## Films with (001) faces that contain arsenic: mean nearest-neighbour distance and surface energy

The table lists 8 films with (001) faces that contain arsenic with their mean nearest-neighbour distance and surface energy. All values were calculated with MACE-MPA-0 in MACE 0.3.16.

| crystal | crystal structure | film | mean nearest-neighbour distance (Å) | surface energy (J/m²) |
|---|---|---|---|---|
| FeAsS(001) | P2_1/c | 10.5 Å | 2.22 | 1.19 |
| ZnAs(001) | Pbca | 11.5 Å | 2.46 | 0.45 |
| LiCoAs(001) | P4/nmm | 12.3 Å | 2.48 | 0.39 |
| Li2MnCoAs2(001) | P-4m2 | 6.2 Å | 2.53 | 0.32 |
| Cu2As(001) | P4/nmm | 11.9 Å | 2.56 | 0.45 |
| CdAs(001) | Pbca | 12.3 Å | 2.57 | 0.39 |
| SnAs(001) | rock salt | 11.4 Å | 2.80 | 0.30 |
| InAs(001) | rock salt | 8.6 Å | 2.82 | 0.31 |

On the whole, a crystal with a higher surface energy has a smaller mean nearest-neighbour distance. This is a tendency, not a law. Cu2As(001) and LiCoAs(001) break the pattern. With 0.45 J/m² against 0.39 J/m², Cu2As(001) has the higher surface energy. Its mean nearest-neighbour distance of 2.56 Å is larger than the 2.48 Å of LiCoAs(001). InAs(001) has the largest mean nearest-neighbour distance in the table, at 2.82 Å. FeAsS(001) has the smallest mean nearest-neighbour distance, at 2.22 Å.